# Table of ionisation energy, band gap and mean nearest-neighbour distance for films that contain oxygen

The table below lists the ionisation energy, band gap and mean nearest-neighbour distance of 9 films that contain oxygen, all calculated with PBEsol in GPAW.

\begin{tabular}{lrrrrr}
\hline
crystal & crystal structure & film & ionisation energy (eV) & band gap (eV) & mean nearest-neighbour distance (Å) \\
\hline
TiO2(001) & P4\_2/mnm & 5.9 Å & 6.86 & 2.7 & 1.7945 \\
TaAlO4(010) & C2/c & 15.0 Å & 7.03 & 3.0 & 1.8505 \\
HfO2(010) & P2\_1/c & 5.2 Å & 3.89 & 2.0 & 1.9773 \\
Ba2LaNbO6(010) & C2/m & 12.1 Å & 5.01 & 2.6 & 2.1517 \\
HfTiO4(001) & P2\_1 & 5.0 Å & 4.67 & 2.7 & 1.9444 \\
CsCuO(100) & Cmcm & 11.8 Å & 2.29 & 0.8 & 2.1952 \\
Ca2SnO4(010) & Pbam & 14.5 Å & 5.12 & 2.7 & 2.1321 \\
LaYO3(11-20) & P3m1 & 5.7 Å & 3.89 & 2.6 & 2.1947 \\
BaCaZr2O6(100) & Imm2 & 8.8 Å & 5.94 & 3.5 & 2.0996 \\
\hline
\end{tabular}

- Broadly speaking, crystals whose mean nearest-neighbour distance is larger mostly have a lower ionisation energy.
- One exception is Ba2LaNbO6(010) against HfO2(010): Ba2LaNbO6(010) has the larger mean nearest-neighbour distance (2.1517 Å against 1.9773 Å), yet its ionisation energy is higher, at 5.01 eV compared with 3.89 eV.
- Likewise, Ca2SnO4(010) and HfTiO4(001) do not follow the trend. The mean nearest-neighbour distance of Ca2SnO4(010) is larger, at 2.1321 Å against 1.9444 Å for HfTiO4(001), yet the ionisation energy of Ca2SnO4(010), 5.12 eV, is higher than that of HfTiO4(001), 4.67 eV.
- Of all the entries, CsCuO(100) comes out with the largest mean nearest-neighbour distance (2.1952 Å) and TiO2(001) with the smallest mean nearest-neighbour distance (1.7945 Å).